Calculated minimum direct gaps for 10 crystals of three elements (PBE, GPAW 26.7.0). Structures were relaxed beforehand with PBEsol. The column of mean atomic mass was worked out from the formulae, not calculated.

```
crystal           minimum direct gap (eV)  mean atomic mass (u)
AlHO2 (Pa-3)                          5.5                  15.0
Ga3AlN4 (Pm)                          2.5                  36.5
CsAs4F13 (I-4)                        5.5                  37.8
HfMoO5 (C2)                           1.9                  50.6
NaLaS2 (R-3m)                         3.0                  56.5
CuAgCl2 (R-3m)                        0.2                  60.6
SrHfO3 (P4/mbm)                       3.9                  62.8
PbAsO3 (Fm-3m)                        1.2                  66.0
CdPbS2 (P3m1)                         1.0                  95.9
MgHg2Te3 (I-4m2)                      0.3                 134.7
```

Where the mean atomic mass is higher, the minimum direct gap tends to be smaller. Compare SrHfO3 with HfMoO5: SrHfO3 has the higher mean atomic mass (62.8 u against 50.6 u) but the larger minimum direct gap (3.9 eV against 1.9 eV).